We calculated the minimum optical phonon frequency, elastic constant C33 and c-axis phonon-limited resistivity at 300 K of 11 crystals of space group I-4m2 at the PBEsol level with the unnamed plane-wave code. The values are listed in the table below.

| crystal | min. optical phonon at Γ (cm⁻¹) | C33 (GPa) | c-axis phonon-limited resistivity at 300 K (μΩ cm) |
|---|---|---|---|
| Ti4CN2 | 233.4 | 474.2 | 44.44 |
| TiMoN | 178.0 | 291.3 | 57.03 |
| TiTaNb2C4 | 163.3 | 717.7 | 23.98 |
| TiTa2NbC4 | 154.6 | 708.7 | 19.17 |
| HfTi2TaN4 | 146.4 | 664.0 | 24.09 |
| TiCu2Ag | 143.4 | 173.3 | 61.00 |
| PdPtGe | 125.3 | 198.7 | 4.26 |
| HfNiRuSi2 | 116.4 | 354.6 | 13.77 |
| HfPdRuSi2 | 94.8 | 353.2 | 15.10 |
| HfPtRuSi2 | 83.8 | 381.1 | 14.34 |
| InAgAu2 | 70.4 | 150.0 | 9.45 |

There is a broad tendency for the c-axis phonon-limited resistivity at 300 K to increase with the minimum optical phonon frequency: entries with a higher minimum optical phonon frequency mostly show a higher c-axis phonon-limited resistivity at 300 K. TiTaNb2C4 and TiCu2Ag depart from this trend: TiTaNb2C4 has the higher minimum optical phonon frequency (163.3 cm⁻¹ against 143.4 cm⁻¹), yet its c-axis phonon-limited resistivity at 300 K is lower (23.98 μΩ cm against 61.00 μΩ cm). The c-axis phonon-limited resistivity at 300 K neither rises nor falls consistently on going down the group in the series HfNiRuSi2 13.77 μΩ cm, HfPdRuSi2 15.10 μΩ cm, HfPtRuSi2 14.34 μΩ cm.